I used UPET with PET-OMat-S to calculate the Poisson's ratio, bulk modulus and elastic constant C33 of 18 crystals of space group P6_3mc. The table collects the results.

| crystal | Poisson's ratio | bulk modulus (GPa) | C33 (GPa) |
|---|---|---|---|
| RuBC | 0.38 | 305 | 555 |
| TiAlWC | 0.23 | 173 | 331 |
| NbNiGe | 0.30 | 167 | 226 |
| HfTiC2 | 0.37 | 155 | 191 |
| ZrTaAlC | 0.22 | 148 | 274 |
| CdCu2O3 | 0.44 | 110 | 174 |
| Ga4SbN3 | 0.38 | 93 | 215 |
| SiGe | 0.20 | 73 | 167 |
| ZnS | 0.29 | 70 | 135 |
| Ga2InP3 | 0.25 | 67 | 151 |
| CdS | 0.35 | 54 | 88 |
| Ga4SbAs3 | 0.23 | 51 | 118 |
| HgS | 0.34 | 48 | 83 |
| HgZnTe2 | 0.32 | 38 | 70 |
| AlGa2Bi3 | 0.27 | 36 | 75 |
| SrYMg4 | 0.28 | 33 | 55 |
| CdPbSe2 | 0.40 | 30 | 60 |
| SiPb3 | 0.42 | 28 | 42 |

In these data the elastic constant C33 shows no clear dependence on the Poisson's ratio. The Poisson's ratio ranges from 0.20 for SiGe to 0.44 for CdCu2O3. Averaged over the 3 crystals that contain cadmium, the Poisson's ratio is 0.40. For the rest it is 0.30. Down the group the Poisson's ratio changes direction along the way: ZnS 0.29, CdS 0.35, HgS 0.34.